# The band gap, work function and mean nearest-neighbour distance of some films that contain cadmium

For 17 films that contain cadmium, we worked out the band gap, work function and mean nearest-neighbour distance. The method was PBEsol, and the program was VASP 6.6.1. The table shows the values.

| crystal | crystal structure | film | band gap (eV) | work function (eV) | mean nearest-neighbour distance (Å) |
|---|---|---|---|---|---|
| Cd3Ni2O5(110) | – | 9 Å, Ni at the surface | 0.00 | 5.173 | 1.99 |
| Cd2TeSe(100) | P4/nmm | 6.3 Å | 0.00 | 4.879 | 2.73 |
| CdAg3(0001) | P6_3/mmc | 9.5 Å | 0.00 | 4.609 | 2.88 |
| Cd2NF(11-20) | R-3m | 3.5 Å | 0.00 | 4.584 | 2.21 |
| MgCdPtSi(10-10) | – | 7 Å, Cd at the surface | 0.00 | 4.264 | 2.56 |
| CdAg(11-20) | WC type | 6.0 Å | 0.00 | 4.196 | 2.80 |
| CdAuSn2(10-10) | – | 12 Å, Sn at the surface | 0.00 | 4.154 | 2.79 |
| LiCdPtSn(110) | F-43m | 9.2 Å | 0.00 | 4.145 | 2.75 |
| Al2Cd(100) | Immm | 10.1 Å | 0.00 | 4.138 | 2.75 |
| MgCd3(0001) | P6_3/mmc | 10.0 Å | 0.00 | 4.073 | 3.06 |
| CdSn2(001) | – | 8 Å, Sn at the surface | 0.00 | 4.054 | 3.08 |
| CdAuSn8(010) | C222 | 5.9 Å | 0.00 | 3.870 | 2.82 |
| MgInCd(010) | – | 9 Å, Cd at the surface | 0.00 | 3.792 | 3.10 |
| CaLaCd2(110) | – | 11 Å, Ca at the surface | 0.00 | 3.225 | 3.22 |
| CaCd(110) | CsCl type | 10.7 Å | 0.00 | 3.224 | 3.19 |
| SrCaCd2(110) | – | 11 Å, Ca at the surface | 0.00 | 3.041 | 3.25 |
| SrCd(110) | – | 11 Å, Sr at the surface | 0.00 | 2.859 | 3.34 |

The mean nearest-neighbour distance and the work function tend to move in opposite directions. A crystal with a larger mean nearest-neighbour distance usually has a smaller work function. Compare CdAg3(0001) with LiCdPtSn(110). The mean nearest-neighbour distance is larger for CdAg3(0001) (2.88 Å) than for LiCdPtSn(110) (2.75 Å). But the work function of CdAg3(0001) (4.609 eV) is larger than that of LiCdPtSn(110) (4.145 eV). The mean nearest-neighbour distance is largest for SrCd(110), at 3.34 Å. It is smallest for Cd3Ni2O5(110), at 1.99 Å.